Crystals of three elements and their elastic constant C33 and volume per atom

We calculated the elastic constant C33 and volume per atom of 13 crystals of three elements at the PBE level with CP2K. The values are listed in the table below.

| crystal | C33 (GPa) | volume per atom (Å³) |
|---|---|---|
| YScN2 (P4/mmm) | 345 | 13.27 |
| WSiC2 (P6_3mc) | 473 | 11.70 |
| ZrSeO (P4/nmm) | 195 | 15.27 |
| SiGe2Sn (P-4m2) | 96 | 25.97 |
| GaInAs2 (P3m1) | 112 | 26.94 |
| ScInN2 (P4/mmm) | 275 | 12.40 |
| TiNbRu2 (P4/mmm) | 310 | 15.37 |
| TaNbS8 (P422) | 175 | 19.02 |
| B2SbP (P-4m2) | 250 | 14.84 |
| SrIn2Si2 (I4/mmm) | 65 | 25.20 |
| GaIn5P6 (P31m) | 125 | 25.67 |
| Al2InBi3 (P3m1) | 69 | 35.56 |
| ZrTaGe2 (R-3m) | 168 | 19.32 |

The values of elastic constant C33 span the interval between 65 GPa, for SrIn2Si2, and 473 GPa, for WSiC2. On the whole, the elastic constant C33 tends to be lower where the volume per atom is larger. GaInAs2 and SrIn2Si2 provide a counterexample. The volume per atom of GaInAs2 is larger (26.94 Å³ against 25.20 Å³), but the elastic constant C33 of GaInAs2 is higher (112 GPa against 65 GPa). A mean elastic constant C33 of 129 GPa is found for the 5 crystals that contain indium, and a mean of 252 GPa for all others. Volumes obtained with PBE tend to be somewhat larger than measured values, so the corresponding densities are slightly underestimated.